Calculated mean nearest-neighbour distance, density of states near the Fermi level and formation energy of crystals of space group R3m

We list 13 crystals of space group R3m in the table below. Each row shows the mean nearest-neighbour distance, density of states near the Fermi level and formation energy of one crystal. These values were computed with PBE in VASP.

| crystal | mean nearest-neighbour distance (Å) | DOS within 0.2 eV of the Fermi level (states/eV per atom) | formation energy (eV/atom) |
|---|---|---|---|
| SiGe2Sn | 2.4906 | 0.056 | 0.0867 |
| GaIn4As3N2 | 2.3221 | 0.146 | 0.0365 |
| GeSnPb8 | 2.9478 | 0.297 | 0.2458 |
| CuAgSn | 2.7202 | 0.334 | 0.1565 |
| Hf2Ti2NbN5 | 2.1904 | 0.370 | -1.5815 |
| TiV3O6 | 1.7737 | 0.391 | -2.1505 |
| YSc2Al2Sb5 | 2.9105 | 0.411 | -0.4828 |
| Hf2Ti2MoN5 | 2.1816 | 0.442 | -1.3975 |
| CdCuS2 | 2.3596 | 0.605 | -0.3170 |
| Zn2CdCu2O5 | 2.0070 | 0.611 | -0.8832 |
| AlCoAg | 2.5375 | 0.691 | 0.0405 |
| TiTaVC | 2.3164 | 1.011 | -0.3107 |
| TaNbMnMo3 | 2.7300 | 1.092 | 0.0283 |

The table shows a tendency. The mean nearest-neighbour distance mostly grows with the formation energy. SiGe2Sn and YSc2Al2Sb5 form an exception. SiGe2Sn has the higher formation energy of the two, with 0.0867 eV/atom against -0.4828 eV/atom. Its mean nearest-neighbour distance, however, is smaller, with 2.4906 Å against 2.9105 Å.